Table entries give the lattice parameter a and density of states near the Fermi level for 9 crystals of the Cu3Au type that contain platinum. These values come from optB88-vdW calculations carried out in SIESTA. Unlike the other columns, the mean atomic mass comes from the formula alone.

```
crystal   a (Å)  mean atomic mass (u)  DOS within 0.2 eV of the Fermi level (states/eV per atom)
Pt3Pb    4.1502                   198                                                        0.3
Pt3Sn    4.0807                   176                                                        0.3
HgPt3    4.0793                   196                                                        1.0
MnPt3    3.9359                   160                                                        0.8
AlPt3    3.9340                   153                                                        0.7
FePt3    3.9211                   160                                                        1.1
CrPt3    3.9200                   159                                                        1.3
CoPt3    3.8919                   161                                                        1.5
NiPt3    3.8858                   161                                                        1.7
```

A larger lattice parameter a usually goes together with a lower density of states near the Fermi level in this table. HgPt3 and AlPt3 run against this tendency. HgPt3 has the larger lattice parameter a (4.0793 Å against 3.9340 Å), yet its density of states near the Fermi level is higher (1.0 states/eV per atom against 0.7 states/eV per atom). The lattice parameter a hardly separates Pt3Sn (4.0807 Å) from HgPt3 (4.0793 Å). The density of states near the Fermi level does, with 0.3 states/eV per atom against 1.0 states/eV per atom.